**Films that contain oxygen compared by band gap, electron affinity and ionisation energy**

For 9 films that contain oxygen, the table gives band gap, electron affinity and ionisation energy. The values come from LDA calculations that I run in VASP. The geometries are those relaxed with PBEsol, a separate step with another method.

| crystal | crystal structure | film | band gap (eV) | electron affinity (eV) | ionisation energy (eV) |
|---|---|---|---|---|---|
| GeO2(100) | rutile | 6.6 Å | 2.2 | 6.546 | 8.778 |
| TiO2(010) | Pbca | 9.2 Å | 2.5 | 5.699 | 8.219 |
| ZrSiO4(001) | I4_1/a | 5.2 Å | 4.1 | 3.584 | 7.715 |
| Al2O3(0001) | P3_121 | 11.0 Å | 3.4 | 3.868 | 7.318 |
| ScGaHgO4(11-20) | R3m | 5.0 Å | 2.4 | 4.678 | 7.050 |
| TaVO5(010) | P2_1/m | 7.4 Å | 1.6 | 5.301 | 6.932 |
| Li2SnO3(100) | Cmc2_1 | 10.1 Å | 2.2 | 4.254 | 6.501 |
| MgO(110) | rock salt | 11.9 Å | 2.1 | 2.854 | 4.971 |
| MgSnO2(010) | P2_1/m | 5.3 Å | 1.4 | 3.348 | 4.758 |

The electron affinity ranges from 2.854 eV for MgO(110) up to 6.546 eV for GeO2(100). As a rule, though not a strict one, a crystal with a larger electron affinity also has a higher ionisation energy. Compare TaVO5(010) with ZrSiO4(001). The electron affinity is 5.301 eV for TaVO5(010) and 3.584 eV for ZrSiO4(001). The ionisation energy is 6.932 eV and 7.715 eV. So TaVO5(010) has the larger electron affinity and yet the lower ionisation energy.